## Crystals that contain scandium: calculated density and volume per atom

The table below contains 9 crystals that contain scandium, together with their density and volume per atom as calculated in the unnamed plane-wave code with PBE. The mean atomic masses are obtained from the formulas, not from the calculations.

```
crystal,structure,mean atomic mass (u),density (g/cm³),volume per atom (Å³)
ScB3S,P4/mmm,21.9,3.016,12.05
Sc3BN2,P6/mmm,28.9,3.667,13.11
ScAl3,I4/mmm,31.5,2.930,17.84
Sc3C,I4/mmm,36.7,3.600,16.94
Sc2GeSe,P4/mmm,60.4,5.078,19.74
Sc4Ta,P6/mmm,72.2,3.947,30.36
ScAs3Te,Pm-3m,79.5,4.656,28.34
Sc2Ta,P6/mmm,90.3,7.164,20.93
Sc2AgAu3,P6/mmm,131.4,9.985,21.86
```

As a general tendency, the mean atomic mass is higher where the volume per atom is larger. The tendency does not hold for every pair. For Sc4Ta, the volume per atom is larger than for Sc2Ta (30.36 Å³ and 20.93 Å³), but the mean atomic mass is lower (72.2 u and 90.3 u). The volume per atom is largest for Sc4Ta, at 30.36 Å³, and smallest for ScB3S, at 12.05 Å³.